Calculated distance to the site's neighbours and substitution energy for point defects in crystals that contain copper

Calculations with r2SCAN+SOC in the unnamed plane-wave code give the distance to the site's neighbours and substitution energy shown here. The set holds 10 point defects in crystals that contain copper.

```
crystal,crystal structure,defect,mean distance to neighbours (Å),substitution energy (eV)
CaCuO2,P4/mmm,"Te-doped, cell of 32 atoms",2.0051,1.185
SrCuO2,P4/mmm,"Te-doped, cell of 32 atoms",2.0324,0.485
Ga4InCu3O8,Pmm2,"Pb-doped, cell of 32 atoms",2.1990,5.074
NbCu3S4,P-43m,"Ir-doped, cell of 32 atoms",2.2617,4.867
Cu4SeO,P-43m,"Br-doped, cell of 24 atoms",2.2966,2.204
CuAg2PSe4,I-4,"Ge-doped, cell of 40 atoms",2.3817,-0.513
KCuH3,I4/mcm,"Y-doped, cell of 40 atoms",2.4248,-2.267
Al3Cu2,P-3m1,"Si-doped, cell of 30 atoms",2.4564,1.055
GaCuSiSe4,I-4,"Cd-doped, cell of 35 atoms",2.6229,0.835
In2CuAsSe2,I-4m2,"Sb-doped, cell of 30 atoms",2.6552,1.522
```

In this table, distance to the site's neighbours and substitution energy show no clear relation. Of the crystals listed, 4 contain oxygen. On average their distance to the site's neighbours is 2.1333 Å, against 2.4671 Å for the rest. Neutral defects are considered. Atoms are exchanged with the pure elements when the energies are computed.